In the table that follows, 13 crystals that contain phosphorus are listed together with their band gap, elastic constant C12, Young's modulus and mean nearest-neighbour distance, as calculated with r2SCAN+rVV10 in VASP 6.6.1.

| crystal | structure | band gap (eV) | C12 (GPa) | Young's modulus (GPa) | mean nearest-neighbour distance (Å) |
|---|---|---|---|---|---|
| BP | P6_3/mmc | 0.84 | 112.64 | 121 | 1.85 |
| BP | R3m | 1.00 | 109.10 | 116 | 1.85 |
| BP | zinc blende | 1.40 | 76.27 | 393 | 1.96 |
| Al3P2N | P3m1 | 0.56 | 69.63 | 142 | 2.13 |
| GaIn3P4 | P-43m | 1.26 | 57.39 | 100 | 2.44 |
| Al3AsP2 | P3m1 | 1.63 | 54.82 | 125 | 2.38 |
| In4AsP3 | P-43m | 0.81 | 53.56 | 84 | 2.56 |
| In3AsP2 | P3m1 | 0.65 | 44.99 | 84 | 2.56 |
| AlGa2SbP2 | P3m1 | 0.16 | 43.87 | 113 | 2.40 |
| InBSbP | R3m | 0.63 | 41.94 | 122 | 2.19 |
| Ga3As2P | I-4m2 | 1.42 | 29.12 | 125 | 2.41 |
| In3As2P | I-4m2 | 0.41 | 28.47 | 79 | 2.60 |
| BPO4 | I-4 | 8.26 | −37.12 | 149 | 1.47 |

The Young's modulus tends to be lower where the mean nearest-neighbour distance is larger. The tendency does not hold for Al3AsP2 and BP (R3m). Here Al3AsP2 has the larger mean nearest-neighbour distance (2.38 Å, against 1.85 Å for BP (R3m)), but its Young's modulus, 125 GPa, is higher than the 116 GPa found for BP (R3m). A similar exception is presented by Al3P2N relative to BP (P6_3/mmc). The mean nearest-neighbour distance of Al3P2N is larger (2.13 Å against 1.85 Å), while its Young's modulus is higher, with 142 GPa compared with 121 GPa. The Young's modulus ranges from 79 GPa for In3As2P to 393 GPa for BP (zinc blende).